# Table of shear modulus and longitudinal speed of sound for crystals of space group Pnnm

Here are 10 crystals of space group Pnnm with their shear modulus and longitudinal speed of sound. Every value comes from a PBEsol calculation run in the unnamed plane-wave code.

```
crystal  shear modulus (GPa)  longitudinal speed of sound (km/s)
VMoN2                  233.0                                9.23
W2C                    182.3                                5.92
PtSi2                   71.4                                5.44
Pt2B                    61.8                                4.42
LiCr3O8                 43.3                                5.57
CaF2                    23.8                                6.02
InSe                    19.1                                3.03
CaCl2                   12.4                                4.11
CaBr2                   10.4                                3.18
CaI2                     8.6                                2.71
```

The longitudinal speed of sound generally follows the shear modulus. Crystals with a higher shear modulus mostly show a higher longitudinal speed of sound, even if not all of them do. Compare PtSi2 with CaF2. PtSi2 has a higher shear modulus, 71.4 GPa against 23.8 GPa, and still its longitudinal speed of sound, at 5.44 km/s, is lower than that of CaF2, at 6.02 km/s. No crystal in the table exceeds the longitudinal speed of sound of VMoN2, at 9.23 km/s, and none falls below that of CaI2, at 2.71 km/s.